## A table of crystals of two elements and their mean nearest-neighbour distance and net spin moment per atom

VASP was used to compute the mean nearest-neighbour distance and net spin moment per atom of 8 crystals of two elements with PBE+U. The table collects the results. Unlike the other values, the mean atomic mass is fixed by the formula alone.

\begin{tabular}{lrrr}
\hline
crystal & mean nearest-neighbour distance (Å) & mean atomic mass (u) & net moment per atom (μB) \\
\hline
HoBi (rock salt) & 3.198 & 186.95 & 1.9 \\
GdS (rock salt) & 2.804 & 94.66 & 3.6 \\
HoB2 (P6/mmm) & 2.163 & 62.18 & 1.4 \\
CoO (rock salt) & 2.123 & 37.47 & 1.5 \\
MnO (rock salt) & 2.260 & 35.47 & 2.5 \\
CoF2 (rutile) & 2.042 & 32.31 & 0.0 \\
FeF3 (ReO3 type) & 1.944 & 28.21 & 1.2 \\
VO2 (P4\_2/mnm) & 1.938 & 27.65 & 0.3 \\
\hline
\end{tabular}

At the top for mean nearest-neighbour distance stands HoBi, with 3.198 Å. At the bottom stands VO2, with 1.938 Å. The mean nearest-neighbour distance and the mean atomic mass tend to rise together. Where the mean nearest-neighbour distance is larger, the mean atomic mass is usually higher too. The tendency does not hold for MnO and HoB2. With 2.260 Å against 2.163 Å, MnO has the larger mean nearest-neighbour distance, but with 35.47 u against 62.18 u, its mean atomic mass is lower.